### Crystals that contain oxygen: volume per atom and density

Each row gives one of 11 crystals that contain oxygen. The columns hold the volume per atom and density, as calculated with SevenNet-l3i5 in SevenNet.

```
crystal	structure	volume per atom (Å³)	density (g/cm³)
HfSiO4	P2_1/c	10.147	7.38
CaCu3Ru4O12	Im-3	10.486	6.55
GeSnO4	P-42_1m	11.155	6.33
TaBrO2	P4/mmm	20.253	6.00
BaPb3S2O10	Cm	17.278	5.90
Zn2SnO3	Imm2	14.581	5.65
ZnGeO2	P-4m2	15.045	4.69
MgZnCd2S2O2	Amm2	19.682	4.33
V2MnCuO7	C2	13.183	3.81
Ba3MgP2O	P4/mmm	32.668	3.73
GeO2	Fd-3m	21.292	2.72
```

The volume per atom ranges from 10.147 Å³ for HfSiO4 to 32.668 Å³ for Ba3MgP2O. A higher density usually goes with a smaller volume per atom here. This is a tendency, not a strict rule. TaBrO2 has a higher density than V2MnCuO7, at 6.00 g/cm³ against 3.81 g/cm³. Yet its volume per atom is larger, at 20.253 Å³ against 13.183 Å³. TaBrO2 has the larger volume per atom, yet it is denser than V2MnCuO7. Its atoms are heavier on average, 73 u against 30 u. Density is mean atomic mass over volume per atom, so this accounts for the difference.